**Calculated maximum shift of a host atom, outward shift of the neighbours and defect formation energy of mercury vacancies in crystals that contain tellurium**

The following table contains the maximum shift of a host atom, outward shift of the neighbours and defect formation energy of 15 mercury vacancies in crystals that contain tellurium. These values were obtained by calculation with PBEsol, run in VASP.

```json
[
  {"crystal": "Hg6Te3Se2S", "crystal structure": "P3m1", "defect": "Hg vacancy (site 6 of 6), cell of 35 atoms", "max. shift of a host atom (Å)": 0.35, "mean outward shift of neighbours (Å)": -0.19, "defect formation energy (eV)": 1.5},
  {"crystal": "Cd3HgTe4", "crystal structure": "Pm", "defect": "Hg vacancy, cell of 31 atoms", "max. shift of a host atom (Å)": 0.31, "mean outward shift of neighbours (Å)": -0.29, "defect formation energy (eV)": 1.9},
  {"crystal": "HgCdTe2", "crystal structure": "R3m", "defect": "Hg vacancy, cell of 27 atoms", "max. shift of a host atom (Å)": 0.30, "mean outward shift of neighbours (Å)": -0.29, "defect formation energy (eV)": 1.8},
  {"crystal": "CdHg5Te6", "crystal structure": "P31m", "defect": "Hg vacancy (site 1 of 2), cell of 35 atoms", "max. shift of a host atom (Å)": 0.32, "mean outward shift of neighbours (Å)": -0.29, "defect formation energy (eV)": 1.5},
  {"crystal": "CdHg2Te2Se", "crystal structure": "P3m1", "defect": "Hg vacancy (next to 1 Se and 3 Te), cell of 23 atoms", "max. shift of a host atom (Å)": 0.29, "mean outward shift of neighbours (Å)": -0.29, "defect formation energy (eV)": 1.6},
  {"crystal": "Mg2CdHgTe4", "crystal structure": "Cm", "defect": "Hg vacancy, cell of 31 atoms", "max. shift of a host atom (Å)": 0.33, "mean outward shift of neighbours (Å)": -0.29, "defect formation energy (eV)": 2.3},
  {"crystal": "HgTe", "crystal structure": "wurtzite", "defect": "Hg vacancy, cell of 35 atoms", "max. shift of a host atom (Å)": 0.32, "mean outward shift of neighbours (Å)": -0.30, "defect formation energy (eV)": 1.4},
  {"crystal": "Cd2HgTe3", "crystal structure": "I-4m2", "defect": "Hg vacancy, cell of 29 atoms", "max. shift of a host atom (Å)": 0.31, "mean outward shift of neighbours (Å)": -0.31, "defect formation energy (eV)": 1.8},
  {"crystal": "MgZnHg3Te5", "crystal structure": "Imm2", "defect": "Hg vacancy (site 1 of 3), cell of 29 atoms", "max. shift of a host atom (Å)": 0.38, "mean outward shift of neighbours (Å)": -0.32, "defect formation energy (eV)": 1.9},
  {"crystal": "Zn2CdHg3Te6", "crystal structure": "P3m1", "defect": "Hg vacancy (site 1 of 3), cell of 35 atoms", "max. shift of a host atom (Å)": 0.34, "mean outward shift of neighbours (Å)": -0.32, "defect formation energy (eV)": 1.4},
  {"crystal": "Mg2ZnHg2Te5", "crystal structure": "Cm", "defect": "Hg vacancy (site 1 of 2), cell of 29 atoms", "max. shift of a host atom (Å)": 0.41, "mean outward shift of neighbours (Å)": -0.33, "defect formation energy (eV)": 2.0},
  {"crystal": "HgZnTe2", "crystal structure": "P3m1", "defect": "Hg vacancy, cell of 35 atoms", "max. shift of a host atom (Å)": 0.38, "mean outward shift of neighbours (Å)": -0.33, "defect formation energy (eV)": 1.2},
  {"crystal": "Hg2TeS", "crystal structure": "P6_3mc", "defect": "Hg vacancy (next to 1 S and 3 Te), cell of 31 atoms", "max. shift of a host atom (Å)": 0.38, "mean outward shift of neighbours (Å)": -0.34, "defect formation energy (eV)": 1.0},
  {"crystal": "Be2Hg5Te7", "crystal structure": "R3m", "defect": "Hg vacancy (site 4 of 5), cell of 41 atoms", "max. shift of a host atom (Å)": 0.41, "mean outward shift of neighbours (Å)": -0.39, "defect formation energy (eV)": 0.9},
  {"crystal": "Zn3Hg3TeSe5", "crystal structure": "P3m1", "defect": "Hg vacancy (next to 1 Se and 3 Te), cell of 35 atoms", "max. shift of a host atom (Å)": 0.46, "mean outward shift of neighbours (Å)": -0.43, "defect formation energy (eV)": 0.3}
]
```

A smaller outward shift of the neighbours was usually found in the crystals whose maximum shift of a host atom was larger. One exception was the Hg vacancy in Hg6Te3Se2S, whose maximum shift of a host atom of 0.35 Å was larger than the 0.31 Å of the Hg vacancy in Cd2HgTe3, while its outward shift of the neighbours, -0.19 Å, was larger than that of the Hg vacancy in Cd2HgTe3, -0.31 Å. Each defect was neutral, and its energy was defined for atoms exchanged with the pure elements.